The elastic constant C44, elastic constant C13 and elastic constant C33 of 8 crystals of three elements, calculated at the PBEsol+D3 level with SIESTA, are listed in the table.

```
crystal   structure  C44 (GPa)  C13 (GPa)  C33 (GPa)
CuSbN2        I-42d         49     124.40        187
AlTlSe2      I4/mcm         18      20.87        103
Mg3Te2S       I-4m2         18      43.29         49
Rb4HCl3      P4/mmm          5       4.36         36
Li4NF        I4_1/a         31      23.87        127
MgBe2As2      P-3m1         26      24.14        151
AlGa2As3       P3m1         37      36.69        145
In2SeS       P6_3mc         13      20.17         58
```

Among the crystals listed, CuSbN2 exhibits the highest elastic constant C33, at 187 GPa, while Rb4HCl3 exhibits the lowest, at 36 GPa. Crystals with a higher elastic constant C33 tend to show a higher elastic constant C44 as well. This tendency is not followed by MgBe2As2 and Li4NF. Although the elastic constant C33 of MgBe2As2 is higher (151 GPa against 127 GPa), its elastic constant C44 of 26 GPa is lower than the 31 GPa of Li4NF.